**Calculated shear modulus and maximum zone-centre phonon frequency without LO shift of crystals that contain barium**

Calculations with PBE in GPAW gave the shear modulus and maximum zone-centre phonon frequency without LO shift of 13 crystals that contain barium, which are collected in the table below.

| crystal | shear modulus (GPa) | max. phonon at Γ, no LO shift (cm⁻¹) |
|---|---|---|
| BaSeS (Cc) | 12.28 | 330.6 |
| Ba2AlAs (Amm2) | 17.05 | 231.7 |
| BaS (rock salt) | 24.80 | 136.9 |
| BaSrF4 (R-3m) | 26.01 | 287.6 |
| BaScGeH (P-6m2) | 26.59 | 738.9 |
| BaCa2F6 (Immm) | 26.71 | 353.5 |
| BaCaHf2O6 (Pmm2) | 74.60 | 753.8 |
| Ba2ZrSnO6 (P4/mmm) | 91.11 | 713.2 |
| BaTaO3 (cubic perovskite) | 93.72 | 534.1 |
| Ba2TiNbO6 (Fm-3m) | 98.41 | 679.6 |
| Ba2ZrTiO6 (Fm-3m) | 98.46 | 743.7 |
| BaSrHf2O6 (Fm-3m) | 99.99 | 818.8 |
| BaTiO3 (cubic perovskite) | 106.89 | 453.0 |

A higher shear modulus was usually found in the crystals whose maximum zone-centre phonon frequency without LO shift was higher. One exception was BaCaHf2O6, whose maximum zone-centre phonon frequency without LO shift of 753.8 cm⁻¹ was higher than the 453.0 cm⁻¹ of BaTiO3, while its shear modulus, 74.60 GPa, was lower than that of BaTiO3, 106.89 GPa. Although their maximum zone-centre phonon frequency without LO shift was almost identical, 738.9 cm⁻¹ for BaScGeH and 743.7 cm⁻¹ for Ba2ZrTiO6, the two differed clearly in shear modulus, with 26.59 GPa against 98.46 GPa. The maximum zone-centre phonon frequency without LO shift ranged from 136.9 cm⁻¹ for BaS to 818.8 cm⁻¹ for BaSrHf2O6.